### Computed Young's modulus and Debye temperature for crystals that contain manganese

The table lists Young's modulus and Debye temperature for 19 crystals that contain manganese, calculated with CHGNet 0.3.0 in the chgnet package.

```
crystal                structure  Young's modulus (GPa)  elastic Debye temperature (K)
Sr2TiMnO6                 P4/mmm                  185.6                         543.39
Sr2HfMnO6                 P4/mmm                  177.7                         463.52
MnNi2O3                    P-3m1                  123.5                         431.95
Mn3SeO6                      R-3                  107.5                         423.52
Sr4MnCuO6                   C2/m                  104.8                         375.26
MnCuO2                    P4/mmm                  102.6                         383.90
Mn3Co2O5                    R-3m                   86.4                         359.98
Mn2InBiO6                     R3                   85.1                         305.49
MnNiSb              half-Heusler                   68.5                         236.40
BaCaMn2O6                 P4/mmm                   66.5                         311.94
MnF2                      rutile                   62.7                         350.01
MnPt3                 Cu3Au type                   62.5                         152.77
Li4MnFe3As4O16                Pm                   59.3                         343.25
CsMnF3          cubic perovskite                   58.9                         277.68
Li4Mn3FeAs4O16                Pm                   56.1                         335.54
MnCO3                       R-3c                   53.0                         355.84
Mn2SeSO8                    Amm2                   49.0                         319.69
Na2MnFeF6                   C2/m                   40.4                         295.14
MnIn2F4                   I4/mmm                   25.0                         176.38
```

A higher Debye temperature generally goes with a higher Young's modulus, though not in every case. MnCO3 and MnNiSb break the pattern. Debye temperature: 355.84 K for MnCO3, 236.40 K for MnNiSb. Young's modulus: 53.0 GPa for MnCO3, 68.5 GPa for MnNiSb, so the Young's modulus of MnCO3 is lower. Mean Debye temperature: 460.72 K for the 3 crystals that contain strontium, 316.22 K for the rest.